A table of formation energy, degree of spin polarisation near the Fermi level and net spin moment per atom for crystals that contain manganese

Here we look at 6 crystals that contain manganese. Their formation energy, degree of spin polarisation near the Fermi level and net spin moment per atom, given in the table, come from calculations with PBE carried out in the unnamed plane-wave code. Unlike the other columns, the mean atomic mass needs no calculation of this kind, since it follows from the formula.

```
crystal     structure  formation energy (eV/atom)  degree of spin polarisation (%)  net moment per atom (μB)  mean atomic mass (u)
Mn2NiSn          Ama2                      0.0304                            10.93                      1.19                  71.8
Mn3Ni3AsP2      P-62m                     −0.4294                            29.67                      0.86                  53.1
NbMn             Cmmm                      0.0899                            42.24                      0.35                  73.9
TiMn2MoO6          R3                     −1.9779                           100.00                      0.20                  35.0
Mn3FeTe4         C2/m                     −0.0484                            76.94                      0.14                  91.4
Mn3CrTe4         C2/m                     −0.1040                            68.82                      0.11                  90.9
```

The net spin moment per atom is largest for Mn2NiSn, at 1.19 μB, and smallest for Mn3CrTe4, at 0.11 μB. The net spin moment per atom and the degree of spin polarisation near the Fermi level tend to move in opposite directions: where the net spin moment per atom is larger, the degree of spin polarisation near the Fermi level is usually lower. One exception is TiMn2MoO6 compared with Mn3CrTe4. Its net spin moment per atom of 0.20 μB exceeds the 0.11 μB of Mn3CrTe4, while its degree of spin polarisation near the Fermi level of 100.00 % is higher than the 68.82 % of Mn3CrTe4.